Results for crystals of two elements, densities

Below are 8 crystals of two elements with their densities. The values were calculated with PBE, using VASP. The mean atomic mass is not an output of the calculations but is fixed by the formula.

| crystal | mean atomic mass (u) | density (g/cm³) |
|---|---|---|
| ScRe3 (I4/mmm) | 150.90 | 15.6 |
| HfW (zinc blende) | 181.17 | 10.4 |
| CuSb2 (C2/m) | 102.36 | 7.3 |
| Ga2P (I4/mmm) | 56.81 | 5.2 |
| Ge7I (R-3m) | 79.41 | 4.0 |
| MnAl2 (fluorite) | 36.30 | 3.8 |
| RbAs2 (I4/mcm) | 78.44 | 3.3 |
| B3N2 (P-62m) | 12.09 | 2.3 |

Crystals with a higher mean atomic mass mostly have a higher density as well, though not without exceptions. HfW and ScRe3 go against this. The mean atomic mass of HfW is higher (181.17 u against 150.90 u), but its density is lower (10.4 g/cm³ against 15.6 g/cm³). Although its atoms are heavier, HfW is less dense than ScRe3, because its volume per atom is larger: 28.9 Å³ against 16.0 Å³. Density is mean atomic mass over volume per atom, so the extra room outweighs the extra mass. The density ranges from 2.3 g/cm³ for B3N2 to 15.6 g/cm³ for ScRe3.